## Worked example: electron affinity, ionisation energy and band gap for films that contain oxygen

The electron affinity, ionisation energy and band gap of 7 films that contain oxygen are given below. These values come from calculations with r2SCAN+rVV10 in VASP 6.6.1. The geometries used here come from an earlier relaxation with LDA.

| crystal | crystal structure | film | electron affinity (eV) | ionisation energy (eV) | band gap (eV) |
|---|---|---|---|---|---|
| RbLiO(11-20) | P6_3/mmc | 6.8 Å | 0.65 | 2.0 | 1.352 |
| MgO(110) | zinc blende | 6.4 Å | 2.36 | 5.8 | 3.486 |
| KNO3(010) | Pnma | 10.6 Å | 3.54 | 6.5 | 2.935 |
| SiO2(001) | P4_12_12 | 8.5 Å | 3.90 | 8.2 | 4.329 |
| TiO2(110) | I4_1/amd | 6.6 Å | 4.12 | 6.8 | 2.642 |
| LiNb2HO6(0001) | – | 9 Å, H at the surface | 4.38 | 8.2 | 3.859 |
| Ta2O5(010) | Cmmm | 19.4 Å | 4.49 | 5.9 | 1.358 |

The largest band gap in the table belongs to SiO2(001), at 4.329 eV. The smallest belongs to RbLiO(11-20), at 1.352 eV. Next we compare the ionisation energy with the band gap. Crystals with a higher ionisation energy mostly have a larger band gap as well. TiO2(110) and MgO(110) run against this tendency. Although TiO2(110) has the higher ionisation energy (6.8 eV, compared with 5.8 eV for MgO(110)), its band gap of 2.642 eV is smaller than the 3.486 eV of MgO(110). For MgO(110) and Ta2O5(010), the ionisation energy is almost the same, at 5.8 eV and 5.9 eV. The band gap is clearly different. It is 3.486 eV for MgO(110) and 1.358 eV for Ta2O5(010).